Films that contain sulfur: surface energy and mean nearest-neighbour distance

For each of 8 films that contain sulfur the table gives surface energy and mean nearest-neighbour distance from MACE-MPA-0 calculations run in MACE.

```
crystal           crystal structure    film  surface energy (J/m²)  mean nearest-neighbour distance (Å)
Na2S(111)              antifluorite  15.1 Å                  0.311                                 2.83
Pb6SeS5(110)                   P2/m  11.1 Å                  0.287                                 2.79
BiSI(010)                      Pnma   6.3 Å                  0.328                                 2.73
CdS(110)                zinc blende   6.3 Å                  0.381                                 2.52
Mg5TeS4(11-20)                 R-3m   3.8 Å                  0.403                                 2.45
MgZn4S5(100)                    I-4  17.1 Å                  0.830                                 2.31
AlCuS2(110)                   I-42d   7.6 Å                  0.506                                 2.24
ZnBe3TeSe2S(010)                 Cm  11.4 Å                  0.548                                 2.22
```

MgZn4S5(100) has the highest surface energy in the table (0.830 J/m²), and Pb6SeS5(110) has the lowest surface energy (0.287 J/m²). Crystals with a higher surface energy tend to have a smaller mean nearest-neighbour distance. The tendency fails for Na2S(111) compared with Pb6SeS5(110). Its surface energy is higher (0.311 J/m² against 0.287 J/m²), but its mean nearest-neighbour distance is larger (2.83 Å against 2.79 Å).